# Table: maximum atomic spin moment and density of states near the Fermi level for point defects in crystals that contain platinum

All values below come from r2SCAN+rVV10 calculations in the unnamed code and give the maximum atomic spin moment and density of states near the Fermi level of 9 point defects in crystals that contain platinum. A prior relaxation with r2SCAN supplies the structures used here.

```
crystal     crystal structure                                                defect  max. spin moment of an atom (μB)  DOS within 0.4 eV of the Fermi level (states/eV per atom)
Ni3Pt              Cu3Au type                            Cu-doped, cell of 32 atoms                             0.946                                                      1.103
Fe2NiPt                  Cmmm                          Pt vacancy, cell of 31 atoms                             3.147                                                      0.651
Ag3Pt              Cu3Au type                            Co-doped, cell of 32 atoms                             2.043                                                      0.283
MnPt5P                 P4/mmm                            Au-doped, cell of 28 atoms                             4.311                                                      0.359
Fe7Pt                   Im-3m  Fe vacancy (next to 6 Fe and 2 Pt), cell of 31 atoms                             3.034                                                      0.542
CoPt                   P4/mmm                            Ru-doped, cell of 32 atoms                             2.202                                                      0.828
MnNi4Pd2Pt               P4mm                            Ag-doped, cell of 32 atoms                             3.795                                                      0.868
NiPt3              Cu3Au type                            Mn-doped, cell of 32 atoms                             3.970                                                      1.111
NbCo4Pt                 F-43m                          Pt vacancy, cell of 23 atoms                             1.822                                                      0.890
```

The maximum atomic spin moment is largest for Au-doped MnPt5P, at 4.311 μB, and smallest for Cu-doped Ni3Pt, at 0.946 μB. In this set, densities of states near the Fermi level do not follow maximum atomic spin moments in any clear way.